The table below lists the refractive index, formation energy and volume per atom of 7 crystals that contain barium, calculated with r2SCAN in the unnamed plane-wave code.

| crystal | structure | long-wavelength refractive index | formation energy (eV/atom) | volume per atom (Å³) |
|---|---|---|---|---|
| BaWS4 | I4_1/a | 2.267 | -1.251 | 28.9 |
| BaNa2SiSe4 | I-42m | 2.119 | -1.378 | 28.1 |
| Ba4I2BrClF4 | I4mm | 1.771 | -3.411 | 27.6 |
| Ba2Ag2O3 | C2/m | 2.060 | -1.657 | 22.7 |
| Ba3SrCaO5 | Cm | 1.949 | -2.832 | 19.0 |
| Ba2Sr2CaO5 | Cm | 1.927 | -2.877 | 18.2 |
| BaTiO3 | R3m | 2.292 | -3.412 | 13.0 |

In general, the volume per atom is larger where the formation energy is higher, with some exceptions. The tendency does not hold for Ba3SrCaO5 and Ba4I2BrClF4: with -2.832 eV/atom the formation energy of Ba3SrCaO5 is higher than the -3.411 eV/atom of Ba4I2BrClF4, while the volume per atom of Ba3SrCaO5, 19.0 Å³, is smaller than that of Ba4I2BrClF4, 27.6 Å³.

Although the formation energy is almost identical for Ba4I2BrClF4 (-3.411 eV/atom) and BaTiO3 (-3.412 eV/atom), the volume per atom is 27.6 Å³ for the former and 13.0 Å³ for the latter. The formation energy ranges from -3.412 eV/atom for BaTiO3 to -1.251 eV/atom for BaWS4.